Crystals of two elements: mean nearest-neighbour distance and Drude plasma energy

Below are the mean nearest-neighbour distance and Drude plasma energy of 6 crystals of two elements, each calculated with PBE using VASP 6.6.1.

| crystal | mean nearest-neighbour distance (Å) | Drude plasma energy (eV) |
|---|---|---|
| Ni3Se2 (R32) | 2.381 | 3.100 |
| LuPd2 (I4/mmm) | 2.902 | 4.507 |
| ZrV3 (Fm-3m) | 2.727 | 6.106 |
| RhRu (P-3m1) | 2.640 | 7.270 |
| Al2Cu (I4/mcm) | 2.538 | 8.871 |
| Al5Cu (P4/mmm) | 2.733 | 10.067 |

The mean nearest-neighbour distance does not follow the Drude plasma energy in any clear way here. Of all entries, LuPd2 shows the largest mean nearest-neighbour distance, 2.902 Å. At the other end is Ni3Se2, with 2.381 Å.